Calculated band gap and electron affinity are given for 12 films that contain oxygen. The calculations used PBE and were run in CP2K. The crystal structures had been relaxed with PBEsol before these calculations.

| crystal | crystal structure | film | band gap (eV) | electron affinity (eV) |
|---|---|---|---|---|
| Li2HfO3(010) | C2/c | 8.9 Å | 3.30 | 2.30 |
| LaSbO4(010) | Pbcn | 6.5 Å | 2.62 | 2.62 |
| Na3VO4(100) | I-42m | 12.5 Å | 2.32 | 3.02 |
| HfSnO4(010) | P2_1/m | 6.9 Å | 2.86 | 4.09 |
| Ga2O3(0001) | R-3c | 9.0 Å | 2.89 | 4.14 |
| TiSiO4(001) | P2/c | 8.9 Å | 1.65 | 4.30 |
| TaNO(001) | P2_1/c | 10.2 Å | 1.88 | 5.02 |
| BiVO4(001) | I4_1/a | 11.6 Å | 2.10 | 5.09 |
| Zn2GeO4(110) | I-42d | 5.0 Å | 2.48 | 5.40 |
| Au2O3(010) | Fdd2 | 9.6 Å | 0.21 | 6.34 |
| LiBiO3(11-20) | R-3c | 5.4 Å | 0.51 | 6.65 |
| WO3(100) | P4/ncc | 7.9 Å | 1.67 | 6.95 |

In this table the band gap is largest for Li2HfO3(010) and smallest for Au2O3(010), with values of 3.30 eV and 0.21 eV. There is a tendency for the electron affinity to be smaller in crystals whose band gap is larger, with some exceptions. Zn2GeO4(110) and TiSiO4(001) do not follow this tendency. Zn2GeO4(110) has the larger band gap (2.48 eV against 1.65 eV), but its electron affinity (5.40 eV) is larger than that of TiSiO4(001) (4.30 eV).